### Computed minimum optical phonon frequency and band gap of crystals that contain oxygen

We calculate the minimum optical phonon frequency and band gap of 17 crystals that contain oxygen with PW91, using SIESTA 5.4.2, and collect the results below.

<table>
<tr><th>crystal</th><th>min. optical phonon at Γ (cm⁻¹)</th><th>band gap (eV)</th></tr>
<tr><td>CsClO4 (F-43m)</td><td>66</td><td>5.16</td></tr>
<tr><td>LuTaO4 (P2_1)</td><td>107</td><td>3.14</td></tr>
<tr><td>BaZrO3 (cubic perovskite)</td><td>99</td><td>3.05</td></tr>
<tr><td>Li2TaNbO6 (R-3)</td><td>-99</td><td>2.67</td></tr>
<tr><td>KNbO3 (R3m)</td><td>179</td><td>2.10</td></tr>
<tr><td>LiRhO2 (R-3m)</td><td>151</td><td>1.31</td></tr>
<tr><td>TaSbO5 (I4mm)</td><td>-154</td><td>1.25</td></tr>
<tr><td>ZrGeO4 (Cmmm)</td><td>105</td><td>1.03</td></tr>
<tr><td>K2NiO2 (I4/mmm)</td><td>86</td><td>0.77</td></tr>
<tr><td>WO3 (P6/mmm)</td><td>-278</td><td>0.48</td></tr>
<tr><td>Mg2ZnCdO4 (P4/mmm)</td><td>108</td><td>0.23</td></tr>
<tr><td>BaSnO3 (cubic perovskite)</td><td>121</td><td>0.00</td></tr>
<tr><td>RbLaCuO3 (Imm2)</td><td>-106</td><td>0.00</td></tr>
<tr><td>Ba2TiTaO6 (P4/mmm)</td><td>100</td><td>0.00</td></tr>
<tr><td>Re2MoO9 (Cmmm)</td><td>21</td><td>0.00</td></tr>
<tr><td>TiIrO4 (Cmmm)</td><td>-89</td><td>0.00</td></tr>
<tr><td>NbRuO4 (Cmmm)</td><td>-145</td><td>0.00</td></tr>
</table>

The minimum optical phonon frequency gives no useful indication of the band gap here. At 179 cm⁻¹, the minimum optical phonon frequency of KNbO3 is the highest in the set. WO3 has the lowest, -278 cm⁻¹. A negative frequency in the phonon table stands for an imaginary frequency. An imaginary mode means the structure is not stable in this form.